## Crystals of space group I-4 compared by volume per atom, density and band gap

This memo covers 12 crystals of space group I-4. Their volume per atom, density and band gap come from PBE calculations run in SIESTA and are given in the table that follows.

\begin{tabular}{lrrr}
\hline
crystal & volume per atom (Å³) & density (g/cm³) & band gap (eV) \\
\hline
ZnIn2Se4 & 28.6 & 5.1 & 1.0 \\
NbPS4 & 25.8 & 2.7 & 0.0 \\
AlGaHg2S4 & 24.7 & 5.3 & 0.0 \\
Li2CdSiS4 & 21.5 & 2.7 & 3.2 \\
MgCu2SnS4 & 21.4 & 3.9 & 0.3 \\
ZnSi2GeP4 & 20.5 & 3.2 & 0.0 \\
Cd4SiSnO8 & 15.1 & 5.7 & 0.8 \\
LiLaMo2O8 & 13.7 & 4.7 & 3.3 \\
LiPbBO4 & 12.4 & 5.5 & 1.2 \\
Mg2SiGeN4 & 11.6 & 3.7 & 3.2 \\
LiGeBO4 & 10.4 & 3.5 & 4.2 \\
Hf2SiGeO8 & 10.3 & 7.9 & 4.2 \\
\hline
\end{tabular}

For the 4 crystals that contain lithium, the mean band gap comes to 3.0 eV. For all others it comes to 1.2 eV. The table shows an inverse tendency between band gap and volume per atom. A larger band gap mostly comes with a smaller volume per atom. ZnIn2Se4 and ZnSi2GeP4 go against this tendency. The band gap of ZnIn2Se4 (1.0 eV) is larger than that of ZnSi2GeP4 (0.0 eV), yet its volume per atom (28.6 Å³) is larger than the volume per atom of ZnSi2GeP4 (20.5 Å³).

Calculations of this kind do not tell us whether all of these crystals can be made, and some of them exist only on paper.